The following table summarizes the mean nearest-neighbour distance and minimum direct gap of 16 films that contain oxygen, as calculated with SIESTA at the PBEsol level.

```
crystal,crystal structure,film,mean nearest-neighbour distance (Å),minimum direct gap (eV)
YClO(100),P4/nmm,3.9 Å,2.371,5.308
SiO2(100),rutile,4.2 Å,1.708,4.532
HfO2(100),I4_1/amd,6.0 Å,1.977,4.072
Lu2O3(0001),P-3m1,11.3 Å,2.221,3.686
RbBrO3(11-20),R3m,9.2 Å,1.955,3.643
ZrO2(100),P4_2/mnm,12.3 Å,2.034,3.612
TiO2(100),P4_2/mnm,4.6 Å,1.818,3.271
Ga2O3(0001),R-3c,6.7 Å,1.882,3.212
TaAgO3(11-20),R-3c,5.5 Å,1.955,2.542
LiGaO2(001),I4_1/amd,10.7 Å,1.984,1.949
Si2SO3(100),–,"8 Å, S at the surface",1.829,1.424
In2O3(0001),R-3c,4.9 Å,2.052,1.313
InCuO2(11-20),P3m1,3.5 Å,1.960,1.020
Ta2O5(001),C2/m,3.4 Å,1.945,0.904
ZnCdO2(11-20),R3m,10.1 Å,1.984,0.780
TiSiO4(100),Cmmm,9.4 Å,1.784,0.694
```

No consistent trend linking the mean nearest-neighbour distance to the minimum direct gap can be identified from the values listed.